Results for crystals that contain copper: formation energy, Fermi velocity and mean nearest-neighbour distance

For 12 crystals that contain copper, formation energy, Fermi velocity and mean nearest-neighbour distance were calculated with r2SCAN in VASP 6.6.1. The table sums up what came out.

```
crystal                formation energy (eV/atom)  mean Fermi velocity (×10⁵ m/s)  mean nearest-neighbour distance (Å)
CdCuSe2 (R3m)                              −0.390                           4.041                               2.4555
NiCu (R-3m)                                 0.039                           3.683                               2.4788
HfAlCoCu (Pmm2)                            −0.099                           3.827                               2.4628
CuSbSe2 (R3m)                              −0.019                           4.142                               2.4938
GaCuAu2 (Heusler)                          −0.092                          12.683                               2.7136
AlCu (WC type)                             −0.141                           8.525                               2.5691
Ti2AlCu (P4/mmm)                           −0.252                           4.388                               2.7328
Ta2CuRu (P4mm)                             −0.142                           4.240                               2.6552
ZnNi2Cu (Heusler)                          −0.110                           6.453                               2.4442
AlCuGe (half-Heusler)                       0.064                           7.430                               2.5299
CuAg (P4/mmm)                               0.119                          10.424                               2.7148
ScCu2 (I4/mmm)                             −0.250                           5.305                               2.6571
```

Of all the crystals listed, CuAg has the highest formation energy (0.119 eV/atom) and CdCuSe2 the lowest (−0.390 eV/atom). Knowing the Fermi velocity of a crystal here tells you little about its formation energy.